### Computed maximum shift of a host atom, outward shift of the neighbours and defect formation energy for point defects in crystals that contain rhodium

Calculation setup: PET-MAD-S 1.6, code UPET 0.3.1. The table gives maximum shift of a host atom, outward shift of the neighbours and defect formation energy for 15 point defects in crystals that contain rhodium.

```json
[
  {"crystal": "Rh2P", "crystal structure": "antifluorite", "defect": "Rh vacancy, cell of 23 atoms", "max. shift of a host atom (Å)": 0.06, "mean outward shift of neighbours (Å)": 0.023, "defect formation energy (eV)": 1.9},
  {"crystal": "LiRh", "crystal structure": "WC type", "defect": "Li vacancy, cell of 35 atoms", "max. shift of a host atom (Å)": 0.09, "mean outward shift of neighbours (Å)": -0.045, "defect formation energy (eV)": 1.5},
  {"crystal": "MgRh", "crystal structure": "CsCl type", "defect": "Mg vacancy, cell of 31 atoms", "max. shift of a host atom (Å)": 0.08, "mean outward shift of neighbours (Å)": -0.084, "defect formation energy (eV)": 3.5},
  {"crystal": "Al2RhIr", "crystal structure": "P4/mmm", "defect": "Al-on-Rh antisite, cell of 32 atoms", "max. shift of a host atom (Å)": 0.07, "mean outward shift of neighbours (Å)": 0.073, "defect formation energy (eV)": 2.5},
  {"crystal": "Al2RhRu", "crystal structure": "Pm", "defect": "Ru vacancy (site 1 of 3), cell of 23 atoms", "max. shift of a host atom (Å)": 0.03, "mean outward shift of neighbours (Å)": -0.020, "defect formation energy (eV)": 1.6},
  {"crystal": "Pt2Rh", "crystal structure": "CdI2 type", "defect": "Pt vacancy, +1.5% biaxial strain in the (0001) plane, cell of 26 atoms", "max. shift of a host atom (Å)": 0.10, "mean outward shift of neighbours (Å)": -0.066, "defect formation energy (eV)": 1.2},
  {"crystal": "AlRhRu", "crystal structure": "I4mm", "defect": "Rh-on-Ru antisite, cell of 27 atoms", "max. shift of a host atom (Å)": 0.07, "mean outward shift of neighbours (Å)": 0.019, "defect formation energy (eV)": -0.6},
  {"crystal": "Rh3W", "crystal structure": "P6_3/mmc", "defect": "W vacancy, +1% biaxial strain in the (0001) plane, cell of 23 atoms", "max. shift of a host atom (Å)": 0.04, "mean outward shift of neighbours (Å)": 0.005, "defect formation energy (eV)": 1.7},
  {"crystal": "RhMo", "crystal structure": "R-3m", "defect": "Rh vacancy, −1% biaxial strain in the (0001) plane, cell of 31 atoms", "max. shift of a host atom (Å)": 0.03, "mean outward shift of neighbours (Å)": -0.024, "defect formation energy (eV)": 2.8},
  {"crystal": "RhTe2", "crystal structure": "Pa-3", "defect": "Rh-on-Te antisite, cell of 24 atoms", "max. shift of a host atom (Å)": 0.28, "mean outward shift of neighbours (Å)": -0.034, "defect formation energy (eV)": 2.9},
  {"crystal": "Li2ZrRh4Bi", "crystal structure": "R-3m", "defect": "Li-on-Zr antisite, cell of 32 atoms", "max. shift of a host atom (Å)": 0.07, "mean outward shift of neighbours (Å)": -0.006, "defect formation energy (eV)": 2.8},
  {"crystal": "Cu6PtRh", "crystal structure": "P-6m2", "defect": "Cu vacancy (site 2 of 2), cell of 23 atoms", "max. shift of a host atom (Å)": 0.06, "mean outward shift of neighbours (Å)": -0.022, "defect formation energy (eV)": 1.3},
  {"crystal": "Rh", "crystal structure": "fcc", "defect": "Rh vacancy, cell of 26 atoms", "max. shift of a host atom (Å)": 0.04, "mean outward shift of neighbours (Å)": -0.038, "defect formation energy (eV)": 2.2},
  {"crystal": "RhTe", "crystal structure": "NiAs type", "defect": "Rh-on-Te antisite, cell of 32 atoms", "max. shift of a host atom (Å)": 0.07, "mean outward shift of neighbours (Å)": -0.034, "defect formation energy (eV)": 1.7},
  {"crystal": "PtRh5B6", "crystal structure": "R32", "defect": "Rh vacancy (site 2 of 2), cell of 23 atoms", "max. shift of a host atom (Å)": 0.12, "mean outward shift of neighbours (Å)": 0.117, "defect formation energy (eV)": 2.8}
]
```

Knowing the outward shift of the neighbours of a crystal here tells you little about its maximum shift of a host atom. Of all entries, the Rh vacancy in PtRh5B6 has the largest outward shift of the neighbours, at 0.117 Å. The Mg vacancy in MgRh has the smallest, at -0.084 Å. All defects are neutral. Energies refer to atoms exchanged with the pure elements.